Formation energy and mean nearest-neighbour distance for crystals of four elements

Set: 7 crystals of four elements. Quantities: formation energy and mean nearest-neighbour distance. Source: PBEsol calculations in GPAW. The mean atomic mass is not a calculated result. It follows from the formula.

| crystal | mean atomic mass (u) | formation energy (eV/atom) | mean nearest-neighbour distance (Å) |
|---|---|---|---|
| Ti2Al12WMo (I4/mmm) | 43.7 | -0.32 | 2.6822 |
| AlCuAgRh (F-43m) | 75.3 | -0.23 | 2.6311 |
| In4NiAuSn4 (C2) | 119.0 | -0.14 | 2.6855 |
| ZrMoSiC (R3m) | 56.8 | -0.46 | 2.2835 |
| TiGe2SnO6 (P4/mmm) | 40.8 | -1.56 | 2.0857 |
| GaIn2SbAs2 (I-4m2) | 95.2 | -0.15 | 2.6010 |
| Sn4TeSe2S (Pmm2) | 99.1 | -0.38 | 2.8896 |

Of all entries, Sn4TeSe2S shows the largest mean nearest-neighbour distance, 2.8896 Å. At the other end is TiGe2SnO6, with 2.0857 Å. In most cases, where the mean nearest-neighbour distance is larger, the mean atomic mass is higher. The trend fails for Ti2Al12WMo against GaIn2SbAs2. Mean nearest-neighbour distance: 2.6822 Å and 2.6010 Å. Mean atomic mass: 43.7 u and 95.2 u. The mean atomic mass of Ti2Al12WMo is lower despite the larger mean nearest-neighbour distance. Mean nearest-neighbour distance: 2.6822 Å for Ti2Al12WMo, 2.6855 Å for In4NiAuSn4. Mean atomic mass: 43.7 u and 119.0 u. Close in the first, clearly apart in the second.